This page collects calculated values of volume per atom, formation energy and density for 9 crystals of space group Pm that contain sulfur. All calculations were carried out in GPAW with PBE. Calculations with PBE usually yield slightly larger volumes than measured, and hence slightly lower densities.

| crystal | volume per atom (Å³) | formation energy (eV/atom) | density (g/cm³) |
|---|---|---|---|
| In4Te2SeS | 30.62 | -0.3778 | 5.595 |
| Ga4Te2SeS | 29.44 | -0.3956 | 4.549 |
| MgCdHg2Te3S | 33.16 | -0.4449 | 5.964 |
| Al4Te2SeS | 29.19 | -0.4953 | 3.371 |
| TaVS5 | 22.33 | -0.5123 | 4.166 |
| Zn3PbTeSe2S | 27.62 | -0.5162 | 5.418 |
| Cd3HgSe2S2 | 27.98 | -0.5307 | 5.638 |
| MgZn3TeSe2S | 24.94 | -0.7415 | 4.479 |
| Nb2Mo2SeS5 | 17.66 | -0.8900 | 5.801 |

The volumes per atom range from 17.66 Å³ for Nb2Mo2SeS5 to 33.16 Å³ for MgCdHg2Te3S. The volumes per atom and formation energies broadly follow each other: where the volume per atom is larger, the formation energy is mostly higher too. One departure concerns Cd3HgSe2S2 and TaVS5. The volume per atom is 27.98 Å³ for Cd3HgSe2S2 and 22.33 Å³ for TaVS5, while the formation energy is -0.5307 eV/atom and -0.5123 eV/atom respectively, so the formation energy of Cd3HgSe2S2 is lower despite the larger volume per atom. The 6 crystals that contain tellurium have a mean volume per atom of 29.16 Å³, compared with 22.66 Å³ for the others. A consistent increase of the volume per atom is seen down the group: Al4Te2SeS 29.19 Å³, Ga4Te2SeS 29.44 Å³, In4Te2SeS 30.62 Å³.